## Computed values of volume per atom, density of states near the Fermi level and formation energy for crystals that contain titanium

For 13 crystals that contain titanium, the table gives the volume per atom, density of states near the Fermi level and formation energy as calculated with PBE in SIESTA.

| crystal | structure | volume per atom (Å³) | DOS within 0.2 eV of the Fermi level (states/eV per atom) | formation energy (eV/atom) |
|---|---|---|---|---|
| TiTaN2 | P-6m2 | 10.3 | 0.458 | -1.593 |
| TiWC | I-4m2 | 13.0 | 0.575 | -0.415 |
| TiAlRu2 | P4/mmm | 14.2 | 0.642 | -0.757 |
| TiCu2Mo | P-6m2 | 14.3 | 0.957 | 0.234 |
| TiGaRu2 | P4/mmm | 14.3 | 0.635 | -0.589 |
| Ti4Cu3Ag | Amm2 | 15.1 | 0.633 | -0.094 |
| ZrTiC | R3m | 15.2 | 0.565 | -0.668 |
| Ti3InC | Pm-3m | 15.4 | 0.701 | -0.596 |
| Ti3Al2W3 | R32 | 16.1 | 1.145 | -0.147 |
| Ti3Zn | Cu3Au type | 16.2 | 1.133 | -0.137 |
| ZrTi3Si2Ge2 | Pm | 16.4 | 0.329 | -0.714 |
| ZrTiMn | Imma | 16.5 | 0.949 | -0.129 |
| Ti3Ag | Cu3Au type | 17.2 | 1.847 | 0.094 |

With 0.234 eV/atom, TiCu2Mo has the highest formation energy of all, while the formation energy of TiTaN2, -1.593 eV/atom, is the lowest in the table. The density of states near the Fermi level and the formation energy mostly rise together: crystals with a higher density of states near the Fermi level usually show a higher formation energy. TiAlRu2 and TiWC go against this tendency: TiAlRu2 has the higher density of states near the Fermi level of the two (0.642 states/eV per atom against 0.575 states/eV per atom), yet its formation energy, -0.757 eV/atom, is lower than that of TiWC, -0.415 eV/atom. Ti3InC and Ti4Cu3Ag form a second exception: Ti3InC has the higher density of states near the Fermi level (0.701 states/eV per atom against 0.633 states/eV per atom), yet its formation energy is lower (-0.596 eV/atom against -0.094 eV/atom).